Crystals that contain cobalt: density and volume per atom

In the following table I have gathered the density and volume per atom of 10 crystals that contain cobalt, which were obtained from PBEsol calculations carried out in Quantum ESPRESSO 7.5. It should be said that the mean atomic mass does not come from the calculations but simply from the formula of each crystal.

```
crystal                density (g/cm³)  volume per atom (Å³)  mean atomic mass (u)
LiCoO2 (P6_3mc)                    5.1                   8.0                 24.47
Na2AlCoO4 (C2/m)                   4.3                   9.4                 24.49
Fe4Co (Fmmm)                       8.5                  11.0                 56.46
Ti3NbCo12 (Cmmm)                   8.8                  11.1                 58.98
TiAl4Co6Mo (I4/mmm)                7.2                  11.7                 50.45
Co4Rh3Ru5 (C2)                    11.7                  12.4                 87.48
Al8CoCuRh2Ru4 (Cmmm)               7.6                  12.9                 59.28
TiCoGe (P-62m)                     7.5                  13.2                 59.81
CoPd2RuSi8 (P4mm)                  5.7                  14.6                 49.79
La4MnFeCo2Si4 (I-42m)              6.5                  19.2                 74.72
```

At 11.7 g/cm³, the density of Co4Rh3Ru5 is the highest in the table, whereas Na2AlCoO4 has the lowest density, with 4.3 g/cm³. In most cases, the crystals with a higher mean atomic mass are also the ones whose density is higher, so the two properties tend to rise together. When La4MnFeCo2Si4 and Fe4Co are compared, the tendency is reversed: La4MnFeCo2Si4 has the higher mean atomic mass, 74.72 u against 56.46 u, yet its density is lower, 6.5 g/cm³ against 8.5 g/cm³. For La4MnFeCo2Si4 the volume per atom is 19.2 Å³, while for Fe4Co it is 11.0 Å³. Because density is obtained by dividing the mean atomic mass by the volume per atom, this larger volume is why La4MnFeCo2Si4 is the less dense crystal, even though its atoms are heavier. Whether all of these crystals can be made is not something these calculations can show, and some of them are purely hypothetical.